Listed below are 8 crystals of space group P312 with their density, lattice parameter a and formation energy. These are calculated values, obtained with PBE+D3(BJ) in VASP. The column for mean atomic mass requires no calculation, since it follows from the formula.

```
crystal    density (g/cm³)  a (Å)  formation energy (eV/atom)  mean atomic mass (u)
BiSbI6                 5.5  7.442                      -0.724                 136.5
GePbI6                 5.6  7.204                      -0.588                 130.2
ZrHfTaSe6              7.4  6.266                      -1.135                 102.7
GePbBr6                4.5  7.084                      -0.814                  94.9
GePbCl6                3.4  6.829                      -0.989                  61.6
TaVSnS6                5.1  6.098                      -0.793                  60.3
ZrHfCl6                4.2  6.038                      -1.788                  60.3
SiPbCl6                3.1  6.780                      -1.146                  56.0
```

The largest lattice parameter a belongs to BiSbI6 (7.442 Å), and the smallest lattice parameter a to ZrHfCl6 (6.038 Å). The lattice parameter a and the mean atomic mass tend to rise together: crystals with a larger lattice parameter a mostly show a higher mean atomic mass. This does not hold for GePbCl6 and ZrHfTaSe6. The lattice parameter a of GePbCl6 is larger, at 6.829 Å against 6.266 Å, but its mean atomic mass is lower, at 61.6 u against 102.7 u.